### Point defects in crystals that contain zirconium and their maximum shift of a host atom and defect formation energy

For 13 point defects in crystals that contain zirconium, the maximum shift of a host atom and defect formation energy were calculated with PET-OMat-S+D3(BJ), using UPET 0.3.1, and the results are collected in the following table.

```
crystal     crystal structure                                                                        defect  max. shift of a host atom (Å)  defect formation energy (eV)
ZrHf3Se8                 C2/m                                    Hf vacancy (site 2 of 2), cell of 23 atoms                            0.1                         7.069
ZrHf2Se3S3               P3m1                                                  Zr vacancy, cell of 35 atoms                            1.0                         6.426
ZrS2                CdI2 type  S-on-Zr antisite, −4.5% biaxial strain in the (0001) plane, cell of 27 atoms                            0.1                         1.180
ZrSn2S6                  C2/m                                                  Sn vacancy, cell of 26 atoms                            1.3                         3.181
ZrBrN                    Pmmn                                                   N vacancy, cell of 23 atoms                            0.1                         3.648
Mg4ZrHfO8                C2/m                             Hf-on-Mg antisite (4-fold site), cell of 28 atoms                            0.2                         1.888
ZrHfSe4                 P-3m1        Hf vacancy, +1.5% biaxial strain in the (0001) plane, cell of 23 atoms                            0.8                         6.046
CeZrS2O2                  R3m                                                  Ce vacancy, cell of 23 atoms                            2.1                         6.848
ZrHfSeS3                 P3m1                                             Li interstitial, cell of 25 atoms                            0.2                        −1.988
ZrTiS4                  P-3m1                                                  Zr vacancy, cell of 23 atoms                            0.0                         8.900
ZrHf3Se3S5                 Pm                                    Se vacancy (site 3 of 3), cell of 35 atoms                            0.3                         2.866
ZrCoBi           half-Heusler                                           Bi-on-Zr antisite, cell of 48 atoms                            0.1                         2.712
ZrGeO4                   Cmmm                                           Zr-on-Ge antisite, cell of 24 atoms                            0.2                        −5.214
```

The defect formation energy does not follow the maximum shift of a host atom in any evident way here. The Zr vacancy in ZrTiS4 shows the highest defect formation energy in the table (8.900 eV), while the lowest belongs to the Zr-on-Ge antisite in ZrGeO4 (−5.214 eV). The defects are neutral, and their energies refer to atoms exchanged with the pure elements.